Computed mean nearest-neighbour distance and net spin moment per atom for a set of films with (001) faces

The table lists the mean nearest-neighbour distance and net spin moment per atom of 9 films with (001) faces, calculated with PBEsol in Quantum ESPRESSO.

```
crystal       crystal structure                     film  mean nearest-neighbour distance (Å)  net moment per atom (μB)
MgMnS2(001)                   –  10 Å, Mn at the surface                                 2.50                      1.22
CoCu2(001)               I4/mmm                   22.0 Å                                 2.45                      0.55
FeCo5(001)                 P2/m                   12.0 Å                                 2.42                      1.79
Ni(001)                       –  10 Å, Ni at the surface                                 2.42                      0.67
MnGe(001)                 P2_13                    9.4 Å                                 2.41                      1.03
AlCo(001)                 P2_13                    6.8 Å                                 2.36                      0.31
MgCo2O3(001)                  –  12 Å, Mg at the surface                                 2.05                      1.00
MnF2(001)                rutile                    8.3 Å                                 2.01                      1.67
LiFeO2(001)            I4_1/amd                    4.1 Å                                 1.99                      1.05
```

Among the listed crystals, the net spin moment per atom of FeCo5(001) is largest and that of AlCo(001) is smallest, with 1.79 μB and 0.31 μB respectively. No clear relation between the net spin moment per atom and the mean nearest-neighbour distance is seen in this table.